## Calculated formation energy, volume per atom and density for crystals of space group P-6m2 that contain nickel

The table lists the formation energy, volume per atom and density of 10 crystals of space group P-6m2 that contain nickel, calculated with SevenNet-0 in SevenNet. We obtain the mean atomic mass from the formula, not from the calculations.

```
crystal     formation energy (eV/atom)  mean atomic mass (u)  volume per atom (Å³)  density (g/cm³)
MnNi3                             0.05                  57.8                10.701              9.0
InNi2Sb                          -0.22                  88.5                17.402              8.4
Ni2SeS                           -0.26                  57.1                14.070              6.7
CaNi4Si2Pb                       -0.37                  67.3                16.380              6.8
YFeNi3Pt                         -0.38                  86.0                14.886              9.6
YAlNi4                           -0.48                  58.4                14.232              6.8
Ni4SiGe                          -0.39                  55.9                11.412              8.1
Co2NiCu                           0.07                  60.0                11.203              8.9
NiCu2Se3                         -0.12                  70.4                19.966              5.9
Ni2PBr                           -0.24                  57.1                15.355              6.2
```

Across these crystals, the mean atomic mass does not follow the formation energy in any clear way. YAlNi4 shows the lowest formation energy, -0.48 eV/atom, and Co2NiCu the highest, 0.07 eV/atom.